For 6 sheets that contain selenium, the table gives minimum direct gap and interlayer binding energy. The values come from r2SCAN+rVV10 calculations run in VASP.

```
crystal	form	minimum direct gap (eV)	binding energy of the two layers (J/m²)
ZrSeS	parallel, S over Zr	1.48	0.2423
PtSeS	parallel, Se over S	1.24	0.1759
BiSbTe2Se	turned 180°, Te over Se	0.73	0.2917
PtSe2	parallel, Se over Se	1.37	0.1772
InSe	parallel, Se over Se	1.71	0.1324
Ge2BiSbSe5	turned 180°, Se over Sb	0.56	0.2955
```

As a rule, the entries with a larger minimum direct gap are those with a lower interlayer binding energy. The trend does not hold for ZrSeS and PtSeS. Although the minimum direct gap of ZrSeS is larger (1.48 eV versus 1.24 eV), its interlayer binding energy is higher (0.2423 J/m² versus 0.1759 J/m²).